Calculated ionisation energy, electron affinity and band gap of films with (11-20) faces that contain selenium

This table gives calculated ionisation energy, electron affinity and band gap for 9 films with (11-20) faces that contain selenium. The calculations used HSE06@PBE and were run in GPAW. For the relaxation of the structures, which was done first, PBEsol was used.

```
crystal,crystal structure,film,ionisation energy (eV),electron affinity (eV),band gap (eV)
SnPbSeS(11-20),R3m,6.3 Å,4.47,3.839,0.63
Sn2SeS(11-20),R-3m,8.3 Å,4.81,3.600,1.21
GeSnTeSe(11-20),R3m,4.2 Å,4.89,3.661,1.23
Tl3AsSe3(11-20),R3m,4.9 Å,4.93,2.561,2.37
AlInSe3(11-20),R3c,6.6 Å,6.21,4.670,1.54
CdSe(11-20),wurtzite,6.4 Å,6.39,3.824,2.57
ZnCdSe2(11-20),P3m1,8.3 Å,6.44,3.783,2.66
MgCdSeS(11-20),R3m,8.3 Å,6.67,3.655,3.02
ZnSe(11-20),wurtzite,4.0 Å,6.71,2.955,3.75
```

There is a general tendency for the band gap to be larger when the ionisation energy is higher. Against this tendency, the band gap of AlInSe3(11-20) is smaller than that of Tl3AsSe3(11-20), 1.54 eV as opposed to 2.37 eV, even though AlInSe3(11-20) has the higher ionisation energy of the two (6.21 eV as opposed to 4.93 eV). The largest band gap belongs to ZnSe(11-20) (3.75 eV), the smallest to SnPbSeS(11-20) (0.63 eV).